### Calculated formation energy and density for crystals that contain nickel

Below are the formation energy and density of 8 crystals that contain nickel. We calculated them with PBEsol, using VASP 6.6.1.

\begin{tabular}{lrr}
\hline
crystal & formation energy (eV/atom) & density (g/cm³) \\
\hline
Mn2FeNi12Pt (Pmmm) & -0.0668 & 10.05 \\
Al2Ni7Sn2 (P-6m2) & -0.3067 & 8.10 \\
CoNiB (Aem2) & -0.3082 & 8.47 \\
CoNi5PdIrSi8 (Pm) & -0.6161 & 7.31 \\
NiAg (CsCl type) & 0.2986 & 10.29 \\
NiCu9Pt2 (P4/mmm) & -0.0776 & 11.83 \\
Ni3Pt3Pb2 (P-4m2) & -0.0036 & 16.09 \\
Zn3Ni3Ge2 (Pm) & -0.1580 & 8.60 \\
\hline
\end{tabular}

On the whole, a crystal with a higher formation energy also has a higher density. This is a tendency, not a law. Mn2FeNi12Pt is an exception. Its formation energy is higher than that of NiCu9Pt2 (-0.0668 eV/atom against -0.0776 eV/atom). Yet its density is lower: 10.05 g/cm³ against 11.83 g/cm³. The highest formation energy belongs to NiAg, with 0.2986 eV/atom. The lowest formation energy belongs to CoNi5PdIrSi8, with -0.6161 eV/atom.